I calculated the net spin moments per atom for 7 crystals that contain tungsten with r2SCAN, using VASP, and list the results below. Before these calculations, I relaxed all structures with PBE+D3(BJ). The mean atomic mass column comes from the formula alone, not from the calculations.

| crystal | structure | mean atomic mass (u) | net moment per atom (μB) |
|---|---|---|---|
| VWSe2N2 | P4/mmm | 70 | 0.275 |
| VWSe3S | P3m1 | 84 | 0.163 |
| VWTe2SeS | P3m1 | 100 | 0.161 |
| VWTeS3 | P3m1 | 76 | 0.148 |
| ReWSeS3 | P3m1 | 91 | 0.140 |
| VWO4 | P-6m2 | 50 | 0.137 |
| ReW2MoS8 | P-6m2 | 76 | 0.072 |

I see no clear relation between net spin moment per atom and mean atomic mass in this table. At the top end of net spin moment per atom is VWSe2N2 with 0.275 μB. At the bottom end is ReW2MoS8 with 0.072 μB.